**Computed lattice parameter a, density and band gap for a set of crystals of space group P4/mbm that contain silicon**

The table lists the lattice parameter a, density and band gap of 7 crystals of space group P4/mbm that contain silicon, which I calculated with PBEsol in GPAW 26.7.0. The mean atomic mass requires no calculation beyond the formula itself.

| crystal | mean atomic mass (u) | a (Å) | density (g/cm³) | band gap (eV) |
|---|---|---|---|---|
| Li3Si2 | 15.4 | 7.3453 | 1.65 | 0.000 |
| K3SiBr7 | 64.1 | 10.0036 | 3.34 | 1.772 |
| Na3SiH7 | 9.5 | 6.7664 | 1.55 | 2.189 |
| Rb3SiH7 | 26.5 | 7.6506 | 2.90 | 2.576 |
| K3SiH7 | 13.9 | 7.3720 | 1.71 | 2.901 |
| K3SiCl7 | 35.8 | 9.3889 | 2.25 | 3.233 |
| K3SiF7 | 25.3 | 7.6612 | 2.85 | 6.133 |

Crystals with a larger lattice parameter a mostly have a higher mean atomic mass as well. This does not hold for K3SiH7 and Li3Si2. With 7.3720 Å against 7.3453 Å, K3SiH7 has the larger lattice parameter a, yet its mean atomic mass is lower: 13.9 u against 15.4 u.